The following entries cover 14 point defects in crystals that contain silicon. Their maximum shift of a host atom, defect formation energy and outward shift of the neighbours are calculated values, obtained with PET-OMat-S in UPET.

```
crystal	crystal structure	defect	max. shift of a host atom (Å)	defect formation energy (eV)	mean outward shift of neighbours (Å)
Mg2SiGeO6	R3	Mg-on-Si antisite, cell of 40 atoms	0.25	5.3	0.2
Si4GeC3	P-43m	C vacancy, cell of 31 atoms	0.44	-0.6	0.1
Si5GeN8	F-43m	Ge-on-Si antisite (6-fold site), cell of 28 atoms	0.08	2.9	0.1
MnNi2Si	Heusler	Mn-on-Si antisite, cell of 32 atoms	0.06	1.8	0.1
WMoSi4	Cmmm	Si-on-Mo antisite, cell of 48 atoms	0.07	4.9	0.0
Ti3TaSi3Ge	Pmm2	Si-on-Ti antisite (site 3 of 3), cell of 32 atoms	0.36	1.5	0.0
Hf4Ti3IrSi8	Pm	Si vacancy (site 6 of 8), cell of 31 atoms	0.32	1.5	0.0
Si3Ge3N8	P-6	N-on-Si antisite, cell of 28 atoms	0.31	9.6	0.0
SiGe5Sn2	R3m	Si-on-Ge antisite (site 2 of 5), cell of 32 atoms	0.04	0.1	0.0
YIr2Si2	P4/nmm	Ir-on-Y antisite, cell of 30 atoms	0.13	4.4	0.0
Si5Ge4Sn3	P3m1	Si-on-Ge antisite (site 2 of 4), cell of 36 atoms	0.05	0.1	-0.1
TiCoNiSi6	P3m1	Ti vacancy, cell of 35 atoms	0.09	2.9	-0.1
SiGe	P2_1/m	Ge vacancy (next to 3 Ge and 1 Si), +2% biaxial strain in the (001) plane, cell of 63 atoms	0.42	2.8	-0.3
Si2GeC	P3m1	Ge vacancy (site 3 of 3), cell of 35 atoms	0.55	-1.2	-0.5
```

Across the table, the defect formation energy does not follow the maximum shift of a host atom in any evident way. The maximum shift of a host atom is largest for the Ge vacancy in Si2GeC and smallest for the Si-on-Ge antisite in SiGe5Sn2, the two values being 0.55 Å and 0.04 Å.